Surface energy and density of states near the Fermi level for a set of films that contain tungsten

For this exercise I calculated the surface energy and density of states near the Fermi level of 9 films that contain tungsten with PBE, running the unnamed code, and collected the results in the table below.

```
crystal          crystal structure    film  surface energy (J/m²)  DOS within 0.2 eV of the Fermi level (states/eV per atom)
TiWCN(11-20)                  P3m1   4.4 Å                   3.00                                                      0.665
TaW(010)                      Cmmm  13.9 Å                   2.72                                                      0.862
VW2N3(010)                    Amm2   7.1 Å                   2.12                                                      0.496
WN(11-20)                  WC type   8.6 Å                   1.63                                                      0.536
WMo(010)                      Cmmm   6.7 Å                   3.11                                                      0.965
W2MoSi4Ge2(110)               Imm2   9.3 Å                   2.25                                                      0.493
HfNbW2C3(11-20)                R3m   6.3 Å                   2.87                                                      0.536
TaW2MoN4(11-20)               P3m1   5.7 Å                   2.32                                                      0.775
W2MoN3(010)                     Cm   5.7 Å                   1.73                                                      0.391
```

Of all entries, WMo(010) has the highest surface energy, at 3.11 J/m², and WN(11-20) the lowest, at 1.63 J/m². As a rule, where the surface energy is higher, the density of states near the Fermi level is higher too. Not every pair fits. The density of states near the Fermi level of W2MoSi4Ge2(110) is lower than that of WN(11-20) (0.493 states/eV per atom against 0.536 states/eV per atom), although the surface energy of W2MoSi4Ge2(110) is higher (2.25 J/m² against 1.63 J/m²). If I take only the 5 crystals that contain nitrogen, the mean surface energy is 2.16 J/m². Without them it is 2.74 J/m².